### Defect formation energy and outward shift of the neighbours of point defects in crystals that contain aluminium

For each of 9 point defects in crystals that contain aluminium, the table shows the defect formation energy and outward shift of the neighbours. These figures were computed with PET-MAD-S 1.6, using UPET 0.3.1.

| crystal | crystal structure | defect | defect formation energy (eV) | mean outward shift of neighbours (Å) |
|---|---|---|---|---|
| Al4SbAsP2 | R3m | As-on-Al antisite (next to 4 P), cell of 32 atoms | 2.7 | 0.1 |
| Al2Cu | I4/mcm | Al-on-Cu antisite, cell of 24 atoms | 0.4 | 0.1 |
| Al3Cu | C2/m | Al-on-Cu antisite, cell of 48 atoms | 0.4 | 0.0 |
| Al5GaAs3P3 | P3m1 | Ga-on-Al antisite (site 3 of 5), cell of 48 atoms | 0.4 | 0.0 |
| AlPt | P2_13 | Al vacancy, cell of 31 atoms | 0.5 | 0.0 |
| TiAlRu2 | P4/mmm | Ru vacancy, cell of 31 atoms | 2.3 | 0.0 |
| AlGa3O6 | R3 | Al-on-Ga antisite (site 3 of 3), cell of 40 atoms | -3.0 | -0.1 |
| Al2In2PN3 | Cm | P vacancy, cell of 31 atoms | 2.4 | -0.1 |
| Al3In3Sb2AsP3 | Pmm2 | P vacancy (next to 3 Al and 1 In), cell of 47 atoms | 3.3 | -0.5 |

No clear trend links the defect formation energies to the outward shifts of the neighbours in these data. Splitting the table helps here. The 4 crystals that contain phosphorus have a mean defect formation energy of 2.2 eV, the others one of 0.1 eV.

Defect energies are for neutral defects, with atoms exchanged with the pure elements.